VASP was used to calculate net spin moment per atom, lattice parameter b and lattice parameter c at the PBE level for 6 crystals of space group Pmc2_1 that contain arsenic, and the table reports the values obtained.

| crystal | net moment per atom (μB) | b (Å) | c (Å) |
|---|---|---|---|
| Cr3PtAsP | 0.00 | 7.95 | 6.289 |
| Fe3NiAsP | 0.64 | 6.75 | 5.919 |
| Mn2AsP | 0.78 | 5.96 | 5.327 |
| Fe3NiAs2 | 0.68 | 6.83 | 5.984 |
| TaCoPtAs3 | 0.00 | 9.30 | 5.730 |
| Ca2FePtAs2 | 0.00 | 8.62 | 6.718 |

A larger net spin moment per atom is mostly accompanied by a smaller lattice parameter b. The tendency does not hold for Fe3NiAs2 compared with Fe3NiAsP. Although the net spin moment per atom of Fe3NiAs2 is larger (0.68 μB against 0.64 μB), its lattice parameter b, 6.83 Å, is larger than the 6.75 Å of Fe3NiAsP. Mean net spin moment per atom: 0.00 μB for the 3 crystals that contain platinum, 0.70 μB for the remaining crystals.